## Results for crystals that contain aluminium: effective electron mass and minimum direct gap

Listed below are 7 crystals that contain aluminium together with their effective electron mass and minimum direct gap. These values were obtained from PBE calculations in ABINIT. The values of mean atomic mass were taken from the formulas and are not outputs of the calculations.

```json
[
  {"crystal": "AlGaInN3 (P3m1)", "mean atomic mass (u)": 42.26, "electron mass (mₑ)": 0.14, "minimum direct gap (eV)": 0.8},
  {"crystal": "AlCuSi2N4 (I-4)", "mean atomic mass (u)": 25.34, "electron mass (mₑ)": 0.39, "minimum direct gap (eV)": 2.6},
  {"crystal": "AlGa4N5 (I-4m2)", "mean atomic mass (u)": 37.59, "electron mass (mₑ)": 0.18, "minimum direct gap (eV)": 2.0},
  {"crystal": "Sc2AlIn2N5 (Imm2)", "mean atomic mass (u)": 41.66, "electron mass (mₑ)": 0.47, "minimum direct gap (eV)": 1.5},
  {"crystal": "Sc2AlInN4 (Cm)", "mean atomic mass (u)": 35.97, "electron mass (mₑ)": 0.53, "minimum direct gap (eV)": 1.6},
  {"crystal": "Al2GaN3 (P6_3mc)", "mean atomic mass (u)": 27.62, "electron mass (mₑ)": 0.25, "minimum direct gap (eV)": 3.0},
  {"crystal": "YScAlInN4 (Cm)", "mean atomic mass (u)": 41.46, "electron mass (mₑ)": 0.43, "minimum direct gap (eV)": 1.6}
]
```

At 0.53 mₑ, the effective electron mass of Sc2AlInN4 is the largest in this set. That of AlGaInN3, at 0.14 mₑ, is the smallest. No clear relation between mean atomic mass and effective electron mass is apparent in this table.